**Effective electron mass and mean nearest-neighbour distance: results for crystals of space group Cmcm**

Below are 9 crystals of space group Cmcm with their effective electron mass and mean nearest-neighbour distance. We computed them with PBE, using CP2K.

| crystal | electron mass (mₑ) | mean nearest-neighbour distance (Å) |
|---|---|---|
| CsAgO | 1.1 | 2.395 |
| LiClO4 | 0.9 | 1.594 |
| ScBiSeO2 | 0.6 | 2.352 |
| LiZrCuS3 | 0.6 | 2.418 |
| Ga2Tl2Te3S | 0.5 | 2.736 |
| MgHf2O5 | 0.5 | 2.014 |
| CsCu2Cl3 | 0.4 | 2.557 |
| CsCu2Br3 | 0.4 | 2.692 |
| CsCu2I3 | 0.3 | 2.886 |

Across the table, the mean nearest-neighbour distance ranges from 1.594 Å for LiClO4 to 2.886 Å for CsCu2I3. The effective electron mass and the mean nearest-neighbour distance mostly run against each other: a larger effective electron mass usually means a smaller mean nearest-neighbour distance. Compare CsAgO and MgHf2O5. CsAgO has a larger effective electron mass (1.1 mₑ, against 0.5 mₑ for MgHf2O5), but a larger mean nearest-neighbour distance (2.395 Å, against 2.014 Å).